Computed defect formation energy, maximum shift of a host atom and density of states near the Fermi level for a set of point defects in crystals that contain gallium

Listed here are 6 point defects in crystals that contain gallium together with their defect formation energy, maximum shift of a host atom and density of states near the Fermi level, as calculated in VASP 6.6.1 at the PBE level.

| crystal | crystal structure | defect | defect formation energy (eV) | max. shift of a host atom (Å) | DOS within 0.4 eV of the Fermi level (states/eV per atom) |
|---|---|---|---|---|---|
| AlGaAsN | P3m1 | Al interstitial, cell of 37 atoms | -2.050 | 1.45 | 0.147 |
| GaInBAs3 | P3m1 | Ga-on-In antisite, cell of 24 atoms | -0.625 | 0.20 | 0.063 |
| Ga4Sb3As | P3m1 | As-on-Sb antisite (site 1 of 3), cell of 32 atoms | -0.273 | 0.16 | 0.057 |
| Ga4PN3 | P3m1 | Ga-on-P antisite, cell of 32 atoms | 1.007 | 0.13 | 0.054 |
| LiGa4Ru | P4/mmm | Ga vacancy, cell of 23 atoms | 1.257 | 1.30 | 0.373 |
| Nb2GaC | P6_3/mmc | Nb vacancy, cell of 31 atoms | 3.553 | 0.10 | 0.415 |

On the whole, the maximum shift of a host atom tends to be smaller where the defect formation energy is higher. The Ga vacancy in LiGa4Ru does not follow this pattern: its defect formation energy is higher than that of the As-on-Sb antisite in Ga4Sb3As (1.257 eV against -0.273 eV), yet its maximum shift of a host atom is larger (1.30 Å against 0.16 Å). The maximum shift of a host atom ranges from 0.10 Å for the Nb vacancy in Nb2GaC to 1.45 Å for the Al interstitial in AlGaAsN. All defects are taken as neutral. Their energies refer to exchange of atoms with the pure elements.